This table lists mean nearest-neighbour distance and surface energy for 16 films with (11-20) faces that contain palladium, all calculated with PET-OMat-S in UPET.

```
crystal            crystal structure   film  mean nearest-neighbour distance (Å)  surface energy (J/m²)
NiPdBiSb(11-20)                 P3m1  4.1 Å                                2.552                    0.5
NiPdTeSe(11-20)                 P3m1  5.9 Å                                2.451                    0.4
AuPd(11-20)                  WC type  5.6 Å                                2.737                    1.2
InPdSn2(11-20)                 P-3m1  4.5 Å                                2.728                    0.5
Al3NiPd(11-20)                  P3m1  6.1 Å                                2.470                    1.4
AuPd2Sn2(11-20)                 P3m1  8.9 Å                                2.714                    0.7
CoNiPd(11-20)                   P3m1  3.9 Å                                2.401                    1.9
PdPt(11-20)                     R-3m  8.4 Å                                2.696                    1.8
NiPd2IrSi2(11-20)               P3m1  5.9 Å                                2.350                    1.6
PdAs2O6(11-20)                 P-31m  7.3 Å                                1.841                    0.9
PdRuSi4(11-20)                  R-3m  6.1 Å                                2.421                    1.1
Rb2PdC2(11-20)                 P-3m1  8.2 Å                                2.116                    0.3
CoPd(11-20)                  WC type  4.0 Å                                2.422                    1.8
Ni4PdPt2(11-20)                  R3m  4.0 Å                                2.449                    2.0
InCuAgPd(11-20)                 P3m1  4.6 Å                                2.606                    0.8
PdIr(11-20)                     R-3m  6.8 Å                                2.630                    2.1
```

There's no obvious trend connecting mean nearest-neighbour distance with surface energy in these data.